# Calculated ionisation energy and minimum direct gap of films with (100) faces that contain nitrogen

This entry covers 14 films with (100) faces that contain nitrogen. Their ionisation energy and minimum direct gap were calculated with PBE, using SIESTA.

| crystal | crystal structure | film | ionisation energy (eV) | minimum direct gap (eV) |
|---|---|---|---|---|
| La4S3N2(100) | Pnnm | 13.6 Å | 2.741 | 1.125 |
| YSc5N6(100) | C2/m | 9.7 Å | 3.004 | 0.689 |
| Sc5InN6(100) | C2/m | 14.4 Å | 3.098 | 0.199 |
| Y2ScInN4(100) | I-4m2 | 12.0 Å | 3.447 | 1.150 |
| YSc2InN4(100) | I-4m2 | 11.7 Å | 3.481 | 0.871 |
| Sc2Al3GaN6(100) | C2/m | 9.1 Å | 3.638 | 0.881 |
| YAl3N4(100) | C2/m | 9.9 Å | 3.808 | 1.387 |
| La2Si3N4O3(100) | P-42_1m | 11.7 Å | 3.893 | 2.059 |
| Al4N3F3(100) | C2 | 16.4 Å | 4.689 | 1.646 |
| MgSiN2(100) | Pna2_1 | 5.3 Å | 4.691 | 2.419 |
| InAlN2(100) | Pna2_1 | 8.6 Å | 5.266 | 1.170 |
| AlB2N3(100) | I-4m2 | 6.8 Å | 5.436 | 1.544 |
| LiSiNO(100) | Pca2_1 | 5.2 Å | 5.843 | 3.506 |
| Si2CN4(100) | Aea2 | 11.1 Å | 6.591 | 3.700 |

In this table, the minimum direct gap tends to be larger where the ionisation energy is higher. InAlN2(100) has a higher ionisation energy than La2Si3N4O3(100), at 5.266 eV against 3.893 eV. Yet its minimum direct gap is smaller, at 1.170 eV against 2.059 eV. The mean ionisation energy is 3.334 eV for the 5 crystals that contain scandium. It is 4.773 eV for the remaining ones.